**Calculated c-axis Drude plasma energy, density of states near the Fermi level and lattice parameter a of crystals of space group I4/mmm that contain phosphorus**

The values below are calculated, not measured. They give the c-axis Drude plasma energy, density of states near the Fermi level and lattice parameter a of 15 crystals of space group I4/mmm that contain phosphorus, from r2SCAN runs in the unnamed plane-wave code.

```
crystal  c-axis Drude plasma energy (eV)  DOS within 0.2 eV of the Fermi level (states/eV per atom)   a (Å)
LiCu2P2                              5.0                                                        0.2  3.8592
CaRu2P2                              4.8                                                        0.3  4.0460
Sc2PC2                               5.5                                                        0.3  3.3356
YNi2P2                               4.6                                                        0.3  3.8614
BaRu2P2                              2.6                                                        0.3  4.0344
CaPd2P2                              6.2                                                        0.3  4.1438
LiCd2P2                              6.8                                                        0.4  4.2740
LaNi2P2                              4.4                                                        0.4  3.9909
LiMg2P2                              3.5                                                        0.4  4.2834
CaNi2P2                              5.3                                                        0.4  3.8881
LaRu2P2                              5.2                                                        0.5  4.0263
CaRh2P2                              3.9                                                        0.6  4.0055
SrRh2P2                              4.1                                                        0.6  3.9206
BaRh2P2                              3.7                                                        0.6  3.9360
BaNi2P2                              3.2                                                        0.7  3.9097
```

No clear pattern connects the lattice parameter a with the density of states near the Fermi level in this table. Group the crystals that contain lithium. There are 3 of them, with a mean lattice parameter a of 4.1389 Å. The others average 3.9249 Å.